For 11 crystals that contain scandium, the elastic constant C13, transverse speed of sound and Young's modulus were calculated in UPET with PET-OMAD-S, and the table collects the results.

\begin{tabular}{lrrrr}
\hline
crystal & structure & C13 (GPa) & transverse speed of sound (km/s) & Young's modulus (GPa) \\
\hline
ScB2C2 & P4/mbm & 27.82 & 5.90 & 293 \\
NaSc2HgTe4 & P4/mmm & 31.23 & 1.87 & 59 \\
ScBe5 & P6/mmm & 39.50 & 6.32 & 221 \\
KScO2 & R-3m & 40.31 & 4.22 & 159 \\
ScAlGaInSe6 & R3 & 48.52 & 2.08 & 63 \\
ScInO3 & P6\_3/mmc & 87.33 & 3.38 & 164 \\
Sc2AlIn2N5 & R-3m & 92.63 & 4.26 & 283 \\
YSc2AlN4 & P4/mmm & 92.80 & 5.49 & 341 \\
YSc2InN4 & R3m & 95.32 & 4.36 & 280 \\
Sc4InN5 & R-3m & 97.73 & 4.94 & 319 \\
ScAl2InN4 & I-4 & 136.76 & 3.82 & 173 \\
\hline
\end{tabular}

Of all entries, the Young's modulus was highest for YSc2AlN4 (341 GPa) and lowest for NaSc2HgTe4 (59 GPa). Where the Young's modulus was higher, the transverse speed of sound was usually higher too. This did not hold for Sc4InN5 and ScBe5. Sc4InN5 had a higher Young's modulus (319 GPa, against 221 GPa for ScBe5), and yet its transverse speed of sound was lower: 4.94 km/s against 6.32 km/s. Across the table, the 5 crystals that contain nitrogen had a mean Young's modulus of 279 GPa, and the others one of 160 GPa.